### Calculated maximum shift of a host atom, outward shift of the neighbours and defect formation energy of point defects in crystals that contain gallium

For 8 point defects in crystals that contain gallium, the maximum shift of a host atom, outward shift of the neighbours and defect formation energy were calculated with MACE-MPA-0 using MACE, and the results are given below.

```
crystal     crystal structure                                                defect  max. shift of a host atom (Å)  mean outward shift of neighbours (Å)  defect formation energy (eV)
Ga4Sb2AsP                  Cm            Sb vacancy (site 2 of 2), cell of 31 atoms                          0.720                                  -0.5                         1.698
GaInAs2                   R3m  As vacancy (next to 1 Ga and 3 In), cell of 27 atoms                          0.593                                  -0.5                         1.583
GaIn4As2P3                R3m     Ga-on-In antisite (site 1 of 4), cell of 30 atoms                          0.134                                  -0.1                        -0.224
GaInN2                   P3m1   N vacancy (next to 1 Ga and 3 In), cell of 35 atoms                          0.217                                  -0.1                         1.083
Ga2Ag                  P4/mmm                          Ga vacancy, cell of 23 atoms                          0.390                                  -0.1                         0.493
Sc2GaInO6               P-3m1                   Ga-on-Sc antisite, cell of 30 atoms                          0.113                                  -0.1                         3.840
GaBP2                    P3m1      P-on-Ga antisite (site 1 of 2), cell of 32 atoms                          0.110                                   0.0                         0.404
AlGa7P8                  P3m1     Al-on-Ga antisite (site 6 of 7), cell of 48 atoms                          0.007                                   0.0                        -0.385
```

In this table, the outward shift of the neighbours tends to fall as the maximum shift of a host atom rises. Of all entries, the Sb vacancy in Ga4Sb2AsP has the largest maximum shift of a host atom, 0.720 Å, and the Al-on-Ga antisite in AlGa7P8 the smallest, 0.007 Å.

The defects are neutral, and their energies refer to atoms exchanged with the pure elements.